Below are the mean nearest-neighbour distance and band gap of 13 crystals of space group P4/mmm that contain oxygen. They were calculated with VASP, using SCAN. The mean atomic mass required no calculation. It was determined from the formula of each crystal.

| crystal | mean atomic mass (u) | mean nearest-neighbour distance (Å) | band gap (eV) |
|---|---|---|---|
| Hf2InAuO6 | 76.48 | 2.16 | 0.00 |
| Hf2InCuO6 | 63.13 | 2.16 | 0.00 |
| SrPbO2 | 81.70 | 2.58 | 0.44 |
| Sr2TiSnO6 | 43.78 | 2.13 | 2.29 |
| SrZr2PbO6 | 57.33 | 2.24 | 3.43 |
| Ca2HfTiO6 | 40.25 | 2.11 | 2.07 |
| Al2SnPbO6 | 47.59 | 1.99 | 0.00 |
| TiNbPb2O6 | 65.12 | 2.14 | 0.00 |
| Ba2NbBiO6 | 67.25 | 2.27 | 0.00 |
| BaSrHf2O6 | 67.79 | 2.22 | 4.20 |
| Ca2TiSnO6 | 34.27 | 2.10 | 2.22 |
| Ba2TiSnO6 | 53.72 | 2.17 | 2.93 |
| SrNb2PbO6 | 57.66 | 2.20 | 0.00 |

As a tendency, the mean nearest-neighbour distance was larger for crystals with a higher mean atomic mass. Against this tendency, the mean nearest-neighbour distance of Hf2InAuO6 (2.16 Å) was smaller than that of SrZr2PbO6 (2.24 Å), even though its mean atomic mass was higher (76.48 u against 57.33 u). The largest mean nearest-neighbour distance was found for SrPbO2, at 2.58 Å. The smallest mean nearest-neighbour distance belonged to Al2SnPbO6, at 1.99 Å.